**Table of band gap and effective electron mass for crystals of four elements**

The table below lists the band gap and effective electron mass of 6 crystals of four elements, as I calculated them with LDA in VASP. I had relaxed the crystal structures with PBEsol before these calculations. No calculation was needed for the mean atomic mass, since the formula fixes it. Band gaps calculated with LDA are usually smaller than measured ones. Not all of the crystals here are known to be makeable, and calculations of this kind do not decide it. Some exist only on paper.

```
crystal             band gap (eV)  electron mass (mₑ)  mean atomic mass (u)
YAlAg2H8 (I-4)               0.39                 0.3                 28.31
Ca2LaNbO6 (Pmm2)             2.17                 0.6                 40.80
K2TaNbO6 (Fm-3m)             1.73                 0.4                 44.80
BaSrZr2O6 (P4/mmm)           3.16                 0.5                 50.34
CsRbSnCl6 (R-3m)             2.39                 0.5                 61.09
Ba2YTaO6 (P4/mmm)            2.41                 0.6                 64.05
```

The band gap of BaSrZr2O6, 3.16 eV, is the largest in the table, and that of YAlAg2H8, 0.39 eV, is the smallest. Where the mean atomic mass is higher, the band gap tends to be larger too. I note K2TaNbO6 and Ca2LaNbO6 as one departure from the rule. The mean atomic mass of K2TaNbO6 (44.80 u) is higher than that of Ca2LaNbO6 (40.80 u), and still its band gap, 1.73 eV, is smaller than 2.17 eV.